## Calculated band gaps of crystals of space group R3m

Listed here are 8 crystals of space group R3m with their band gaps. The values were calculated with LDA (VWN), using FLEUR MaX-R8.1. Before these calculations, the structures were relaxed with PBE. Mean atomic masses are derived from the formulae, not from the calculations. As a rule, LDA (VWN) gives band gaps smaller than the measured values.

```json
[
  {"crystal": "AlGa4P5", "mean atomic mass (u)": 46.07, "band gap (eV)": 1.448},
  {"crystal": "TiSiC2", "mean atomic mass (u)": 24.99, "band gap (eV)": 1.208},
  {"crystal": "ZrSiC2", "mean atomic mass (u)": 35.83, "band gap (eV)": 0.941},
  {"crystal": "GaInP2", "mean atomic mass (u)": 61.62, "band gap (eV)": 0.344},
  {"crystal": "NbWCN", "mean atomic mass (u)": 75.69, "band gap (eV)": 0.000},
  {"crystal": "ZrHf4CN4", "mean atomic mass (u)": 87.32, "band gap (eV)": 0.000},
  {"crystal": "AlBSb2", "mean atomic mass (u)": 70.33, "band gap (eV)": 0.000},
  {"crystal": "In2SbP", "mean atomic mass (u)": 95.59, "band gap (eV)": 0.000}
]
```

As a rule, though not without exceptions, the crystals whose mean atomic mass is higher have the smaller band gap. The tendency does not hold for AlGa4P5 and TiSiC2. With a mean atomic mass of 46.07 u, AlGa4P5 exceeds TiSiC2 (24.99 u), while its band gap of 1.448 eV is larger than the 1.208 eV of TiSiC2.